### Density, minimum optical phonon frequency and maximum zone-centre phonon frequency without LO shift of crystals of three elements

Each row gives the density, minimum optical phonon frequency and maximum zone-centre phonon frequency without LO shift of one of 14 crystals of three elements, as calculated with PET-OMat-S in UPET.

```
crystal           structure  density (g/cm³)  min. optical phonon at Γ (cm⁻¹)  max. phonon at Γ, no LO shift (cm⁻¹)
Co2CuAg3               P2/m            9.496                             47.8                                 211.4
Ta2W2Mo                  Cm           16.315                            115.1                                 212.6
LaTlO3     cubic perovskite            8.157                           -215.1                                 641.3
VRu2N3                  P-6            7.949                           -135.5                                 622.5
InAlN2                P-6m2            5.460                           -339.2                                 653.3
NbBiO4                P-4m2            7.883                           -181.9                                 565.3
Ta2As3P                  Cm            9.563                            113.6                                 319.1
In2Cu3Ag               P3m1            8.385                             41.6                                 207.6
ScZrPd4               F-43m            8.895                            -65.2                                 305.2
Ta2CoMo             Heusler           13.686                            144.8                                 229.1
CdCu4O5                  Cm            6.010                             59.9                                 451.4
Co3Cu3Sb2              P4mm            9.296                             85.5                                 238.7
W5Mo3N8                  Cm           13.367                             79.9                                 651.2
CrWO6                P4/mmm            4.994                           -276.8                                 692.1
```

Where the density is higher, the minimum optical phonon frequency is mostly higher too. LaTlO3 and CdCu4O5 do not fit. The density is higher for LaTlO3 (8.157 g/cm³ against 6.010 g/cm³), while the minimum optical phonon frequency of LaTlO3 is lower (-215.1 cm⁻¹ against 59.9 cm⁻¹). The 3 crystals that contain molybdenum have a mean density of 14.456 g/cm³, the others one of 7.826 g/cm³. Density ranges from 4.994 g/cm³ for CrWO6 to 16.315 g/cm³ for Ta2W2Mo. A negative value in the phonon column marks an imaginary frequency. The structure in this form is therefore not stable.